Calculations with PBEsol+D3(BJ) in GPAW gave the volumes per atom shown here. The set covers 7 crystals that contain barium. Mean atomic mass is a property of the formula, not an output of the calculations.

```json
[
  {"crystal": "BaTiO3", "structure": "P4mm", "volume per atom (Å³)": 12.44, "mean atomic mass (u)": 46.6},
  {"crystal": "BaTiO3", "structure": "Amm2", "volume per atom (Å³)": 12.48, "mean atomic mass (u)": 46.6},
  {"crystal": "BaAl4", "structure": "I4/mmm", "volume per atom (Å³)": 22.20, "mean atomic mass (u)": 49.1},
  {"crystal": "BaSi2", "structure": "CdI2 type", "volume per atom (Å³)": 23.70, "mean atomic mass (u)": 64.5},
  {"crystal": "BaTaO3", "structure": "cubic perovskite", "volume per atom (Å³)": 13.34, "mean atomic mass (u)": 73.3},
  {"crystal": "BaPbO3", "structure": "cubic perovskite", "volume per atom (Å³)": 15.31, "mean atomic mass (u)": 78.5},
  {"crystal": "BaS", "structure": "rock salt", "volume per atom (Å³)": 30.94, "mean atomic mass (u)": 84.7}
]
```

Top of the range in volume per atom: BaS, 30.94 Å³. Bottom: BaTiO3 (P4mm), 12.44 Å³. In most cases, where the volume per atom is larger, the mean atomic mass is higher.

Not all pairs follow the trend. BaAl4 has a larger volume per atom than BaTaO3 (22.20 Å³ vs. 13.34 Å³). Its mean atomic mass is lower, though: 49.1 u vs. 73.3 u. Group 1: the 4 crystals that contain oxygen, mean volume per atom 13.39 Å³. Group 2: all others, mean volume per atom 25.61 Å³.